**Table of densities of states near the Fermi level for crystals of space group R-3m**

In this exercise we look at 6 crystals of space group R-3m. Their densities of states near the Fermi level were calculated with PBEsol+D3, using GPAW, and are listed in the table. The crystal structures were relaxed beforehand with PBEsol, a different method from the one used for these values. Mean atomic masses come straight from the formula, not from the calculations.

| crystal | mean atomic mass (u) | DOS within 0.2 eV of the Fermi level (states/eV per atom) |
|---|---|---|
| AlAg | 67.4 | 0.35 |
| InAgSe2 | 95.2 | 0.36 |
| AlIn | 70.9 | 0.45 |
| K4CuP2 | 40.3 | 0.55 |
| TlBi | 206.7 | 0.58 |
| K4SnP2 | 48.1 | 0.83 |

Comparing the mean atomic mass with the density of states near the Fermi level does not reveal any clear pattern here.